**Work function, surface energy and mean nearest-neighbour distance of films with (101) faces**

This table gives 15 films with (101) faces with their work function, surface energy and mean nearest-neighbour distance, calculated in the unnamed plane-wave code with PBEsol.

```
crystal        crystal structure    film  work function (eV)  surface energy (J/m²)  mean nearest-neighbour distance (Å)
Fe2B(101)                 I4/mcm   4.8 Å               4.454                    3.2                                 2.04
Al4GaCo5(101)             P4/mmm  11.1 Å               4.107                    2.9                                 2.41
V8Pt(101)                 I4/mmm   5.7 Å               3.930                    3.0                                 2.41
BaCo2As2(101)             I4/mmm  11.0 Å               4.088                    1.1                                 2.44
CoMo(101)                 P4/mmm  12.8 Å               5.111                    2.9                                 2.53
Zr2Rh(101)                I4/mcm   4.2 Å               3.717                    1.9                                 2.54
FeBi2(101)                I4/mcm   4.4 Å               3.885                    0.6                                 2.56
BaCr2As2(101)             I4/mmm  11.4 Å               4.085                    1.1                                 2.56
WGe2(101)                 I4/mmm   9.2 Å               4.810                    1.7                                 2.63
Ti5AlSb2(101)             I4/mcm   6.9 Å               3.828                    1.8                                 2.70
Nb4Sn3(101)               I4/mmm   7.0 Å               3.785                    1.9                                 2.74
PaBr4(101)              I4_1/amd   5.9 Å               4.728                    0.0                                 2.78
RbIn2Au4(101)             I4/mcm   9.1 Å               3.401                    0.7                                 2.81
Tl2Au(101)                I4/mcm  11.1 Å               3.813                    0.4                                 2.90
Th2Ag(101)                I4/mcm   9.1 Å               3.417                    1.4                                 3.04
```

Th2Ag(101) has the largest mean nearest-neighbour distance at 3.04 Å. Fe2B(101) has the smallest mean nearest-neighbour distance at 2.04 Å. On the whole, surface energy runs against mean nearest-neighbour distance: the larger the mean nearest-neighbour distance, the lower the surface energy, with exceptions. One exception: the mean nearest-neighbour distance of Nb4Sn3(101) is larger than that of BaCo2As2(101), 2.74 Å against 2.44 Å, yet its surface energy, 1.9 J/m², is higher than 1.1 J/m². For CoMo(101) and BaCr2As2(101), mean nearest-neighbour distance nearly matches (2.53 Å vs 2.56 Å), but surface energy does not (2.9 J/m² vs 1.1 J/m²).